For 7 films that contain germanium, electron affinity, ionisation energy and minimum direct gap were calculated with BLYP using VASP. The results are tabulated below. All structures had been relaxed with PBE before these calculations.

| crystal | crystal structure | film | electron affinity (eV) | ionisation energy (eV) | minimum direct gap (eV) |
|---|---|---|---|---|---|
| SiGe(010) | Cm | 4.0 Å, H-capped | 2.727 | 4.85 | 2.128 |
| GeSnTeS(010) | Cm | 6.3 Å | 3.878 | 4.44 | 0.915 |
| Ge3N4(0001) | P6_3/m | 6.2 Å | 5.057 | 6.05 | 0.997 |
| Si2Ge(001) | C2/c | 6.5 Å, H-capped | 3.308 | 4.54 | 1.280 |
| In2Ge2O7(110) | C2/m | 15.9 Å | 5.798 | 7.26 | 1.627 |
| HfGeO4(100) | Cmmm | 6.6 Å | 6.285 | 7.88 | 1.597 |
| SiGe5(11-20) | P3m1 | 8.1 Å, H-capped | 3.338 | 4.36 | 1.327 |

The electron affinity and the ionisation energy largely follow each other: a larger electron affinity usually comes with a higher ionisation energy. An exception: the electron affinity of GeSnTeS(010) is larger than that of SiGe(010) (3.878 eV against 2.727 eV), whereas its ionisation energy is lower (4.44 eV against 4.85 eV).